## Degree of spin polarisation near the Fermi level and maximum atomic spin moment of crystals of space group I4/mmm

This section reports calculated values of the degree of spin polarisation near the Fermi level and maximum atomic spin moment for 10 crystals of space group I4/mmm. All calculations were carried out in VASP at the rSCAN level. The underlying structures are those obtained from an earlier relaxation with PBEsol.

```json
[
  {"crystal": "Pr2CuO4", "degree of spin polarisation (%)": 96, "max. spin moment of an atom (μB)": 1.72},
  {"crystal": "Er2BiO2", "degree of spin polarisation (%)": 95, "max. spin moment of an atom (μB)": 2.76},
  {"crystal": "Sr2Fe2S2OF2", "degree of spin polarisation (%)": 83, "max. spin moment of an atom (μB)": 3.51},
  {"crystal": "Mn3Ga", "degree of spin polarisation (%)": 60, "max. spin moment of an atom (μB)": 3.36},
  {"crystal": "Mn3Sn", "degree of spin polarisation (%)": 57, "max. spin moment of an atom (μB)": 3.68},
  {"crystal": "Ca2Fe2S2OF2", "degree of spin polarisation (%)": 51, "max. spin moment of an atom (μB)": 3.48},
  {"crystal": "ZrRu2N3", "degree of spin polarisation (%)": 49, "max. spin moment of an atom (μB)": 0.62},
  {"crystal": "Mn5Cu3", "degree of spin polarisation (%)": 34, "max. spin moment of an atom (μB)": 3.51},
  {"crystal": "LaMn2Ge2", "degree of spin polarisation (%)": 9, "max. spin moment of an atom (μB)": 3.32},
  {"crystal": "Hf2Cr3N5", "degree of spin polarisation (%)": 1, "max. spin moment of an atom (μB)": 2.85}
]
```

No clear relation between degree of spin polarisation near the Fermi level and maximum atomic spin moment can be seen in this table. The 4 crystals that contain manganese have a mean maximum atomic spin moment of 3.47 μB, compared with 2.49 μB for the remaining ones. The maximum atomic spin moment ranges from 0.62 μB for ZrRu2N3 to 3.68 μB for Mn3Sn.